Here we collect the volume per atom and density of 15 crystals that contain aluminium. The values come from calculations with PBE, run in VASP 6.6.1. The formula alone gives the mean atomic mass. No calculation is needed for it.

```
crystal             mean atomic mass (u)  volume per atom (Å³)  density (g/cm³)
Hf2AlW2C3 (P-3m1)                     98                13.360           12.238
Al3NiPtIr (P4mm)                      88                13.536           10.774
LaAlPt2Si (P4/nmm)                   117                19.158           10.126
Al2CuRu (Cmme)                        55                13.535            6.704
La6AlAs (P4/mmm)                     117                29.865            6.501
LuAlFeO4 (R3m)                        46                11.762            6.490
AlGaIn2N4 (P222_1)                    48                13.402            5.922
AlIn2As2N (I-4m2)                     70                22.521            5.167
Al9CuAg2 (P4/mmm)                     44                16.348            4.420
Al4InSb4As (R3m)                      78                30.026            4.340
Al2Ga2SiO8 (Cm)                       27                10.354            4.312
Al4In (R-3m)                          45                18.863            3.922
AlB2SbP2 (P3m1)                       39                17.023            3.777
Al2Cu2SbPCl2 (C2)                     51                25.957            3.236
MgAl (Imma)                           26                19.382            2.197
```

The density tends to follow the mean atomic mass. When the mean atomic mass is higher, the density is mostly higher. Al4InSb4As and LuAlFeO4 break the pattern. The mean atomic mass is 78 u for Al4InSb4As and 46 u for LuAlFeO4. The density is 4.340 g/cm³ for Al4InSb4As and 6.490 g/cm³ for LuAlFeO4, so that of Al4InSb4As is lower.

Al4InSb4As is less dense than LuAlFeO4, although its atoms are heavier. The reason is that they take up more room: 30.026 Å³ per atom against 11.762 Å³. The density ranges from 2.197 g/cm³ for MgAl to 12.238 g/cm³ for Hf2AlW2C3.